# Calculated mean nearest-neighbour distance, Poisson's ratio, bulk modulus and Young's modulus for crystals that contain germanium

The table below covers 10 crystals that contain germanium. The mean nearest-neighbour distance, Poisson's ratio, bulk modulus and Young's modulus in it were calculated with PBE+D3(BJ), using the unnamed code.

| crystal | structure | mean nearest-neighbour distance (Å) | Poisson's ratio | bulk modulus (GPa) | Young's modulus (GPa) |
|---|---|---|---|---|---|
| La3YGe2I4 | Pm | 3.0795 | 0.257 | 24.8 | 36.19 |
| Y2GeI2 | C2/m | 2.9737 | 0.239 | 26.7 | 41.77 |
| LaY3Ge2I4 | Pm | 3.0039 | 0.247 | 26.2 | 39.75 |
| Ge3SnS8 | I-42m | 2.2660 | 0.272 | 30.6 | 41.84 |
| GeSnSe2S2 | P2_1/m | 2.5188 | 0.250 | 37.0 | 55.43 |
| PbGeO3 | Cmcm | 2.0551 | 0.253 | 109.3 | 162.11 |
| GePbF8 | C2/m | 1.9009 | 0.185 | 34.4 | 65.05 |
| GeSn2Se3S3 | P31m | 2.5349 | 0.253 | 36.0 | 53.49 |
| GeSnSe4 | P-3m1 | 2.6570 | 0.286 | 36.5 | 46.79 |
| LaYGeI2 | P2/m | 3.0423 | 0.254 | 25.8 | 38.01 |

Now compare Young's modulus with bulk modulus: crystals with a higher Young's modulus mostly have a higher bulk modulus too. If you compare GePbF8 with GeSnSe4, it goes against the trend. GePbF8 has the higher Young's modulus (65.05 GPa against 46.79 GPa), and still its bulk modulus (34.4 GPa) is lower than that of GeSnSe4 (36.5 GPa). The Young's modulus spans from 36.19 GPa for La3YGe2I4 up to 162.11 GPa for PbGeO3.